Calculated gap between filled and empty levels and maximum atomic spin moment of point defects in crystals that contain phosphorus

I calculated the gap between filled and empty levels and maximum atomic spin moment of 7 point defects in crystals that contain phosphorus with HSE06@PBE, using GPAW 26.7.0, and collected the results in the table below. All structures come from an earlier relaxation with r2SCAN, and I used them as they were.

| crystal | crystal structure | defect | gap between filled and empty levels (eV) | max. spin moment of an atom (μB) |
|---|---|---|---|---|
| NaPSe2 | C2/m | P-on-Se antisite (4-fold site), cell of 32 atoms | 0.76 | 0.1 |
| Na4HgP2 | R-3m | P interstitial, cell of 29 atoms | 0.89 | 0.1 |
| AlPS4 | I-4 | Al-on-P antisite, cell of 30 atoms | 0.98 | 0.2 |
| Al6PN5 | Cm | Al vacancy (site 2 of 6), cell of 35 atoms | 1.36 | 0.2 |
| BPO4 | I-4 | Sn-doped, cell of 48 atoms | 1.40 | 0.3 |
| B2PN | R3m | P vacancy, cell of 51 atoms | 1.74 | 0.2 |
| Li2PNO2 | Cmc2_1 | 25% C | 2.61 | 0.2 |

The gap between filled and empty levels is largest for Li2PNO2 with 25% C, at 2.61 eV, and smallest for the P-on-Se antisite in NaPSe2, at 0.76 eV. Crystals with a larger gap between filled and empty levels mostly have a larger maximum atomic spin moment as well. This does not hold for Li2PNO2 with 25% C and Sn-doped BPO4: Li2PNO2 with 25% C has the larger gap between filled and empty levels of the two, 2.61 eV against 1.40 eV, and still the smaller maximum atomic spin moment, 0.2 μB against 0.3 μB.